For 10 films with (11-20) faces, the ionisation energy, band gap and electron affinity were obtained from r2SCAN calculations carried out with GPAW 26.7.0, and the results are collected in the following table. The atomic positions and cell shapes had been optimized beforehand with PBEsol.

```
crystal,crystal structure,film,ionisation energy (eV),band gap (eV),electron affinity (eV)
Y2H2C(11-20),P-3m1,3.6 Å,2.60,1.1,1.5
Ge(11-20),P6_3/mmc,"8.0 Å, H-capped",4.82,1.7,3.1
BaAlSiH(11-20),P3m1,10.8 Å,3.82,0.7,3.1
Cd2TeS(11-20),P3m1,4.3 Å,5.99,2.7,3.3
LiScS2(11-20),P-6m2,4.3 Å,5.77,2.4,3.4
SiGeSn2(11-20),R3m,"8.6 Å, H-capped",4.71,1.3,3.4
GaAs(11-20),wurtzite,8.0 Å,5.47,1.7,3.8
ZnCd2Te2Se(11-20),P3m1,8.8 Å,5.62,1.9,3.8
CdSnTeSe(11-20),R3m,8.5 Å,4.63,0.8,3.8
Al2GaSb3(11-20),–,"9 Å, Sb at the surface",4.99,0.9,4.1
```

Of all the entries, Cd2TeS(11-20) shows the largest band gap (2.7 eV) and BaAlSiH(11-20) the smallest (0.7 eV). A higher ionisation energy is usually accompanied by a larger band gap in this table. An exception is CdSnTeSe(11-20) compared with Y2H2C(11-20). Its ionisation energy is higher: 4.63 eV versus 2.60 eV. Its band gap is smaller: 0.8 eV versus 1.1 eV.